Table of formation energy and mean nearest-neighbour distance for crystals that contain tungsten

In this experiment the formation energy and mean nearest-neighbour distance of 19 crystals that contain tungsten were computed with LDA, and SIESTA was used for all runs. The table collects the results.

```json
[
  {"crystal": "Hf2WMoO10 (Cm)", "formation energy (eV/atom)": -2.96, "mean nearest-neighbour distance (Å)": 1.88},
  {"crystal": "CrW3O12 (I4mm)", "formation energy (eV/atom)": -2.29, "mean nearest-neighbour distance (Å)": 1.78},
  {"crystal": "HfIr2WO8 (Pmmm)", "formation energy (eV/atom)": -2.20, "mean nearest-neighbour distance (Å)": 1.97},
  {"crystal": "VWMo2SO7 (Cm)", "formation energy (eV/atom)": -2.20, "mean nearest-neighbour distance (Å)": 2.01},
  {"crystal": "Ir3WO8 (P2/m)", "formation energy (eV/atom)": -1.53, "mean nearest-neighbour distance (Å)": 1.94},
  {"crystal": "TiW2CN2 (Amm2)", "formation energy (eV/atom)": -0.97, "mean nearest-neighbour distance (Å)": 2.14},
  {"crystal": "WSeS (P-3m1)", "formation energy (eV/atom)": -0.88, "mean nearest-neighbour distance (Å)": 2.44},
  {"crystal": "WS2 (CdI2 type)", "formation energy (eV/atom)": -0.81, "mean nearest-neighbour distance (Å)": 2.41},
  {"crystal": "ZrWSe4 (Pmn2_1)", "formation energy (eV/atom)": -0.78, "mean nearest-neighbour distance (Å)": 2.58},
  {"crystal": "WS2 (P4_2/mnm)", "formation energy (eV/atom)": -0.64, "mean nearest-neighbour distance (Å)": 2.34},
  {"crystal": "TiW2Se6 (R-3)", "formation energy (eV/atom)": -0.58, "mean nearest-neighbour distance (Å)": 2.53},
  {"crystal": "WTeS (R3m)", "formation energy (eV/atom)": -0.49, "mean nearest-neighbour distance (Å)": 2.52},
  {"crystal": "Nb3WC4 (Pm-3m)", "formation energy (eV/atom)": -0.45, "mean nearest-neighbour distance (Å)": 2.20},
  {"crystal": "HfV2WSi4 (Pm)", "formation energy (eV/atom)": -0.42, "mean nearest-neighbour distance (Å)": 2.48},
  {"crystal": "W3MoTe3Se5 (P3m1)", "formation energy (eV/atom)": -0.35, "mean nearest-neighbour distance (Å)": 2.60},
  {"crystal": "Ta2IrW (Heusler)", "formation energy (eV/atom)": -0.32, "mean nearest-neighbour distance (Å)": 2.74},
  {"crystal": "TiW4 (C2/m)", "formation energy (eV/atom)": -0.09, "mean nearest-neighbour distance (Å)": 2.69},
  {"crystal": "NbW3 (R-3m)", "formation energy (eV/atom)": -0.07, "mean nearest-neighbour distance (Å)": 2.73},
  {"crystal": "WMo (Fd-3m)", "formation energy (eV/atom)": 0.00, "mean nearest-neighbour distance (Å)": 2.71}
]
```

- The mean nearest-neighbour distance spans from 1.78 Å for CrW3O12 to 2.74 Å for Ta2IrW.
- In most pairs of crystals, the one with the higher formation energy also has the larger mean nearest-neighbour distance.
- The tendency does not hold for Nb3WC4 compared with ZrWSe4. With −0.45 eV/atom its formation energy is higher than the −0.78 eV/atom of ZrWSe4, while its mean nearest-neighbour distance of 2.20 Å is smaller than 2.58 Å.
- Another case of this kind involves WS2 (P4_2/mnm) and WSeS. Although WS2 (P4_2/mnm) has the higher formation energy of the two, −0.64 eV/atom compared with −0.88 eV/atom, its mean nearest-neighbour distance of 2.34 Å is smaller than the value of 2.44 Å found for WSeS.